# Longitudinal speed of sound, effective electron mass, refractive index and Poisson's ratio of crystals of space group Pm-3m

The table lists the longitudinal speed of sound, effective electron mass, refractive index and Poisson's ratio of 18 crystals of space group Pm-3m. All values were calculated with PBEsol in VASP.

| crystal | longitudinal speed of sound (km/s) | electron mass (mₑ) | long-wavelength refractive index | Poisson's ratio |
|---|---|---|---|---|
| Ca4SO3 | 7.50 | 0.488 | 2.10 | 0.21 |
| Li8S3O | 7.07 | 0.457 | 1.97 | 0.24 |
| Na8SO3 | 5.68 | 0.305 | 1.86 | 0.25 |
| Na4H3Cl | 5.49 | 0.475 | 1.74 | 0.21 |
| RbNa3F4 | 4.76 | 0.546 | 1.41 | 0.27 |
| K4BrF3 | 4.01 | 0.505 | 1.46 | 0.27 |
| K3AgCl4 | 3.72 | 0.367 | 1.75 | 0.31 |
| K4H3I | 3.58 | 0.552 | 1.69 | 0.24 |
| Ba3PbSe4 | 3.53 | 0.184 | 2.81 | 0.28 |
| KAg3Cl4 | 3.47 | 0.275 | 2.15 | 0.39 |
| Sr3PbTe4 | 3.38 | 0.144 | 3.03 | 0.26 |
| Cs3NaF4 | 3.21 | 0.500 | 1.52 | 0.31 |
| CsLi3Br4 | 3.11 | 0.386 | 1.75 | 0.29 |
| Cs3NaCl4 | 2.88 | 0.477 | 1.58 | 0.30 |
| Cs3KCl4 | 2.84 | 0.427 | 1.57 | 0.30 |
| RbLi3I4 | 2.76 | 0.311 | 1.91 | 0.28 |
| Rb3LiI4 | 2.36 | 0.385 | 1.75 | 0.30 |
| Cs3NaI4 | 2.15 | 0.386 | 1.72 | 0.31 |

As a rule of thumb, a higher refractive index comes with a smaller effective electron mass in this table. Some crystals do not follow it. Compare Ca4SO3 and Cs3NaI4. Ca4SO3 has the higher refractive index, 2.10 against 1.72. But its effective electron mass is larger, 0.488 mₑ against 0.386 mₑ. Likewise, Li8S3O has a higher refractive index than K3AgCl4, 1.97 against 1.75, but a larger effective electron mass, 0.457 mₑ against 0.367 mₑ. The effective electron mass is largest for K4H3I and smallest for Sr3PbTe4. The values are 0.552 mₑ and 0.144 mₑ. Compare K4H3I (refractive index 1.69, effective electron mass 0.552 mₑ) with Cs3NaI4 (refractive index 1.72, effective electron mass 0.386 mₑ). The refractive index is close, the effective electron mass is clearly different. Of the crystals listed, 3 contain fluorine. On average their effective electron mass is 0.517 mₑ. The other crystals average 0.375 mₑ.